Calculated lattice parameter c and mean nearest-neighbour distance of crystals of space group P-4m2 that contain selenium

For 7 crystals of space group P-4m2 that contain selenium, the lattice parameter c and mean nearest-neighbour distance were calculated with TM, using VASP. The results are given in the table below.

\begin{tabular}{lrr}
\hline
crystal & c (Å) & mean nearest-neighbour distance (Å) \\
\hline
HgCdSe2 & 12.2558 & 2.655 \\
MgHgSe2 & 11.9652 & 2.601 \\
Ga3AuAs2Se2 & 11.7685 & 2.460 \\
Ga3CuAs2Se2 & 11.2201 & 2.416 \\
HgPbSe2 & 13.5620 & 2.777 \\
Zn3CdSe4 & 11.6729 & 2.471 \\
ZnHgSe2 & 12.0676 & 2.532 \\
\hline
\end{tabular}

The largest mean nearest-neighbour distance in the table belongs to HgPbSe2, at 2.777 Å, and the smallest to Ga3CuAs2Se2, at 2.416 Å. As a general tendency, the lattice parameter c is larger where the mean nearest-neighbour distance is larger. One exception concerns MgHgSe2 and ZnHgSe2. The mean nearest-neighbour distance is larger for MgHgSe2 (2.601 Å) than for ZnHgSe2 (2.532 Å), while the lattice parameter c of MgHgSe2, at 11.9652 Å, is smaller than that of ZnHgSe2, at 12.0676 Å.